## The distance to the site's neighbours and change in volume per atom of point defects in crystals that contain selenium

The entries of the following table give the distance to the site's neighbours and change in volume per atom of 14 point defects in crystals that contain selenium, as computed with SevenNet-0 in SevenNet 0.13.0.

```
crystal      crystal structure                      defect  mean distance to neighbours (Å)  change in volume (%)
MgCdSeS                   P3m1  Cu-doped, cell of 36 atoms                           2.4316                  -1.1
Sc2MnSe4              I4_1/amd  Zn-doped, cell of 28 atoms                           2.5059                  -0.4
Zn6SeS5                   P3m1  Cl-doped, cell of 48 atoms                           2.5547                   0.6
Mg3Zn3TeSe5               P31m                    6.67% Sb                           2.6452                   1.5
PbSe2                   I4/mcm                     12.5% V                           2.7308                  -4.9
Na3CaYSe4                P-43m  Lu-doped, cell of 36 atoms                           2.7533                  -0.7
Li2Se             antifluorite  Cl-doped, cell of 48 atoms                           2.7785                   1.4
ZnCd3Se2S2                P3m1  Cl-doped, cell of 32 atoms                           2.7952                   0.4
Zn6Te5Se                  P31m                    5.56% In                           2.7964                   1.4
NaCrSe2                   R-3m  Mg-doped, cell of 28 atoms                           2.8368                  -1.8
CdPb2SeS2                 P3m1  Bi-doped, cell of 24 atoms                           2.9109                   1.9
Ge3Sn3TeSe5               P3m1  Sb-doped, cell of 36 atoms                           3.0798                   0.1
Sn4PbSe5                I4/mmm                      20% Cl                           3.1611                   3.2
Bi2SeO2                 I4/mmm   P-doped, cell of 25 atoms                           3.5477                  -0.8
```

Neither a rising nor a falling tendency of the distance to the site's neighbours with the change in volume per atom can be made out in these data. Among all entries, the largest change in volume per atom is found for Sn4PbSe5 with 20% Cl and the smallest change in volume per atom for PbSe2 with 12.5% V, with values of 3.2 % and -4.9 % respectively.